Computed surface energy, mean nearest-neighbour distance and density of states near the Fermi level of selected films with (110) faces

For 9 films with (110) faces, the surface energy, mean nearest-neighbour distance and density of states near the Fermi level were calculated with optB88-vdW, using SIESTA 5.4.2, and are listed in the table.

```
crystal,crystal structure,film,surface energy (J/m²),mean nearest-neighbour distance (Å),DOS within 0.2 eV of the Fermi level (states/eV per atom)
NiPtRu2(110),Pmmm,8.7 Å,2.28,2.55,1.7
CoNiCu(110),Imm2,10.1 Å,2.15,2.45,1.2
TiMoSi2(110),P2_1/m,9.2 Å,2.09,2.48,0.6
ZnCu(110),CsCl type,6.2 Å,1.63,2.54,0.4
RhO2(110),rutile,12.7 Å,1.55,1.96,0.8
YSb(110),rock salt,10.8 Å,1.26,3.05,0.3
Ni3Sn4(110),C2/m,11.4 Å,1.23,2.58,0.7
IrTe2(110),C2/m,9.3 Å,1.12,2.62,0.6
CdAg2(110),Immm,9.8 Å,0.92,2.95,0.3
```

Among these crystals, NiPtRu2(110) has the highest surface energy (2.28 J/m²) and CdAg2(110) the lowest (0.92 J/m²). On the whole, the surface energy and the density of states near the Fermi level rise together: a higher surface energy mostly goes with a higher density of states near the Fermi level.

The trend does not hold for ZnCu(110) and Ni3Sn4(110). Although ZnCu(110) has a higher surface energy (1.63 J/m² versus 1.23 J/m²), its density of states near the Fermi level is lower, at 0.4 states/eV per atom compared with 0.7 states/eV per atom. The same kind of exception appears for TiMoSi2(110) and RhO2(110). Of the two, TiMoSi2(110) has the higher surface energy, 2.09 J/m² against 1.55 J/m², but its density of states near the Fermi level is lower: 0.6 states/eV per atom against 0.8 states/eV per atom for RhO2(110).